For 18 crystals of space group F-43m, we calculated the minimum optical phonon frequency, maximum zone-centre phonon frequency without LO shift and density with SevenNet-0, using SevenNet. The results are collected in the table below.

```
crystal     min. optical phonon at Γ (cm⁻¹)  max. phonon at Γ, no LO shift (cm⁻¹)  density (g/cm³)
BaMgFeH6                               -587                                1719.3             3.82
TaNbW4                                   35                                 223.5            15.96
MgAl2N2F2                              -127                                 720.2             2.97
TiCu2Ir                                 100                                 184.3            11.24
YMgAuPb                                  49                                 169.8             9.07
NbTeS                                    50                                 335.2             5.62
SnSiO4                                 -115                                1044.9             2.55
HfNbFe4                                  99                                 294.9             9.92
LiEuHfWO6                              -201                                 854.5             7.71
TiNbFe4                                 104                                 326.4             7.77
NiCu2Ag                                 136                                 213.4             9.29
CaZrSnPbO6                             -194                                 804.5             6.49
CrFeCoGe                                 43                                 209.1             8.53
TiNiWMo                                 132                                 191.6            10.97
TaMnAlCo                                145                                 273.4            10.01
Ge5SnN8                                 134                                 822.1             6.47
KSrLaTeO6                              -263                                 754.2             5.24
HfPt5                                   -70                                 261.9            18.94
```

A higher maximum zone-centre phonon frequency without LO shift is mostly accompanied by a lower density in this set, though not in every case. Compared with YMgAuPb, HfPt5 has a higher maximum zone-centre phonon frequency without LO shift (261.9 cm⁻¹ versus 169.8 cm⁻¹) but a density that is higher (18.94 g/cm³ versus 9.07 g/cm³), contrary to the general tendency. Averaged over the 3 crystals that contain hafnium, the density is 12.19 g/cm³. For the remaining crystals, the average is 7.73 g/cm³.

In the phonon table, a negative frequency denotes an imaginary mode, which indicates that the structure is not stable in this form.